### Lattice parameter a and density of crystals of the CdI2 type that contain platinum, computed values

Listed here are 8 crystals of the CdI2 type that contain platinum together with their lattice parameter a and density, which were computed with SevenNet-l3i5 using SevenNet. The mean atomic mass listed in the table is not a result of the calculations but follows directly from the chemical formula.

| crystal | a (Å) | mean atomic mass (u) | density (g/cm³) |
|---|---|---|---|
| AuPt2 | 2.825 | 195.7 | 19.63 |
| Pt2Ru | 2.780 | 163.7 | 17.99 |
| Cu2Pt | 2.711 | 107.4 | 13.28 |
| CuPt2 | 2.761 | 151.2 | 17.49 |
| Pt2Rh | 2.777 | 164.4 | 17.73 |
| PdPt2 | 2.806 | 165.5 | 17.60 |
| PtBi2 | 4.100 | 204.3 | 12.22 |
| NiPt2 | 2.762 | 149.6 | 17.44 |

There is a general tendency for the lattice parameter a to be larger in crystals whose mean atomic mass is higher. CuPt2 and NiPt2 go against this: CuPt2 has the higher mean atomic mass of the two (151.2 u against 149.6 u), yet its lattice parameter a is smaller (2.761 Å against 2.762 Å). Among the entries, PtBi2 has the largest lattice parameter a at 4.100 Å, while Cu2Pt has the smallest, at 2.711 Å.